# Computed defect formation energy and maximum shift of a host atom of sulfur vacancies in crystals that contain sulfur

Gathered in the table are 11 sulfur vacancies in crystals that contain sulfur, together with their defect formation energy and maximum shift of a host atom as calculated with the unnamed code using r2SCAN+D3(BJ).

```
crystal     crystal structure                                               defect  defect formation energy (eV)  max. shift of a host atom (Å)
TiSnS4                  P-3m1           S vacancy (next to 3 Sn), cell of 23 atoms                           2.0                          1.165
MgZnCd2S4                P3m1  S vacancy (next to 3 Cd and 1 Zn), cell of 31 atoms                           3.0                          0.501
Ta2W2TeS7                P3m1            S vacancy (site 5 of 7), cell of 35 atoms                           3.1                          0.548
Ti2SeS3                  P3m1            S vacancy (site 1 of 3), cell of 23 atoms                           3.2                          0.209
ReMo3TeS7                P3m1            S vacancy (site 5 of 7), cell of 35 atoms                           3.3                          0.121
Mo2SeS3                    Pm            S vacancy (site 1 of 3), cell of 35 atoms                           3.4                          0.091
Mo4TeSe4S3                 Pm            S vacancy (site 3 of 3), cell of 23 atoms                           3.7                          0.081
WSeS                    P-6m2            S vacancy (site 2 of 2), cell of 47 atoms                           3.9                          0.042
ZrSeS                    P3m1            S vacancy (site 1 of 3), cell of 35 atoms                           4.3                          0.071
Zr3Te2S4                 P3m1            S vacancy (site 2 of 4), cell of 35 atoms                           4.4                          0.052
Hf2TeSe2S                P3m1                          S vacancy, cell of 23 atoms                           5.0                          0.031
```

The data suggest that the defect formation energy is generally lower in crystals whose maximum shift of a host atom is larger. One pair that goes against it is the S vacancy in Ta2W2TeS7 and the S vacancy in MgZnCd2S4. Although the S vacancy in Ta2W2TeS7 has the larger maximum shift of a host atom, 0.548 Å compared with 0.501 Å, its defect formation energy of 3.1 eV is higher than the 3.0 eV of the S vacancy in MgZnCd2S4. The 6 crystals that contain selenium have a mean maximum shift of a host atom of 0.087 Å, compared with 0.477 Å for the remainder. Only neutral defects are considered, and their energies are stated for atoms exchanged with the pure elements.